For 13 crystals of three elements, the band gaps listed here come from calculations with PBEsol, carried out in the unnamed code. One column stands apart: the mean atomic mass is read off the formula, not obtained from the calculations.

\begin{tabular}{lrrr}
\hline
crystal & structure & mean atomic mass (u) & band gap (eV) \\
\hline
HfSiO4 & I4\_1/amd & 45.10 & 5.38 \\
LuAlO3 & P6\_3/mmc & 49.99 & 3.41 \\
Na2CrO4 & Cmcm & 23.14 & 2.81 \\
ZrTiO4 & P2\_12\_12 & 33.85 & 2.78 \\
KLaS2 & R-3m & 60.53 & 2.54 \\
Cs2PdCl4 & P4/mmm & 73.43 & 1.77 \\
ZnBrF & R3m & 54.76 & 1.63 \\
NaCoO2 & R-3m & 28.48 & 0.86 \\
CsGeBr3 & cubic perovskite & 89.05 & 0.35 \\
GaAgSe2 & chalcopyrite & 83.88 & 0.23 \\
LaWN3 & P4mm & 72.95 & 0.00 \\
YRu3Si2 & P6/mmm & 74.71 & 0.00 \\
ZrTeSe & P4/nmm & 99.27 & 0.00 \\
\hline
\end{tabular}

- There is a general trend linking the two properties. Crystals whose mean atomic mass is higher mostly have a band gap that is smaller.
- Not every crystal follows suit. Although LuAlO3 exceeds NaCoO2 in mean atomic mass, with 49.99 u against 28.48 u, its band gap of 3.41 eV is larger than that of NaCoO2, which is 0.86 eV.
- Also at odds with the trend are CsGeBr3 and LaWN3. The mean atomic mass of CsGeBr3 is higher (89.05 u against 72.95 u for LaWN3), and yet LaWN3 shows a band gap of 0.00 eV while that of CsGeBr3 is 0.35 eV, so it is CsGeBr3 whose band gap is larger.